### The density of states near the Fermi level and substitution energy of zinc-doped crystals that contain nitrogen

The table below listed the density of states near the Fermi level and substitution energy of 6 zinc-doped crystals that contain nitrogen, all calculated with PBEsol in Quantum ESPRESSO.

```
crystal      crystal structure                      defect  DOS within 0.4 eV of the Fermi level (states/eV per atom)  substitution energy (eV)
Zr2InN                P6_3/mmc  Zn-doped, cell of 32 atoms                                                        0.4                       0.6
Sc3Ta3Al2N2               Amm2  Zn-doped, cell of 30 atoms                                                        0.6                       0.3
Ti2InN                P6_3/mmc  Zn-doped, cell of 32 atoms                                                        0.5                       0.1
Al2In2PN3                 Pmm2  Zn-doped, cell of 32 atoms                                                        0.1                       1.3
Sc3AlN                   Pm-3m  Zn-doped, cell of 35 atoms                                                        0.4                       0.5
Ga4PN3                    P3m1  Zn-doped, cell of 32 atoms                                                        0.1                       0.0
```

In this table, the density of states near the Fermi level and the substitution energy showed no clear relation to each other.